The 13 point defects in crystals that contain hydrogen in the table are listed with their change in volume per atom and gap between filled and empty levels. These were obtained from calculations with PBEsol in GPAW 26.7.0.

| crystal | crystal structure | defect | change in volume (%) | gap between filled and empty levels (eV) |
|---|---|---|---|---|
| NaGaH4 | Cmcm | Li-doped, cell of 36 atoms | -3.47 | 4.3 |
| Rb4HCl3 | P4/mmm | F-doped, cell of 32 atoms | -2.79 | 3.1 |
| NaLi2H3 | P-3m1 | K-doped, cell of 54 atoms | 2.81 | 3.7 |
| LiHS | Pmc2_1 | Br-doped, cell of 24 atoms | 1.50 | 1.4 |
| CuH | wurtzite | Pb-doped, cell of 36 atoms | 5.96 | 0.0 |
| LiAlH4 | P-43m | Cd-doped, cell of 48 atoms | 1.16 | 0.0 |
| KHF2 | I4/mcm | Rb-doped, cell of 32 atoms | 1.98 | 7.0 |
| Cs2PtH6 | Fm-3m | Fe-doped, cell of 36 atoms | -0.77 | 0.0 |
| NaHF2 | R-3m | Cd-doped, cell of 32 atoms | 4.10 | 0.1 |
| NaH | rock salt | Al-doped, cell of 32 atoms | 2.99 | 1.3 |
| Ba2H3NO6 | P-62m | Y-doped, cell of 24 atoms | -9.94 | 0.1 |
| Sr2H2BrCl | P4mm | S-doped, cell of 24 atoms | 0.07 | 0.0 |
| LiH | R-3m | Mn-doped, −2.4% biaxial strain in the (111) plane, cell of 54 atoms | -0.63 | 0.8 |

In this table, the change in volume per atom and the gap between filled and empty levels show no clear relation.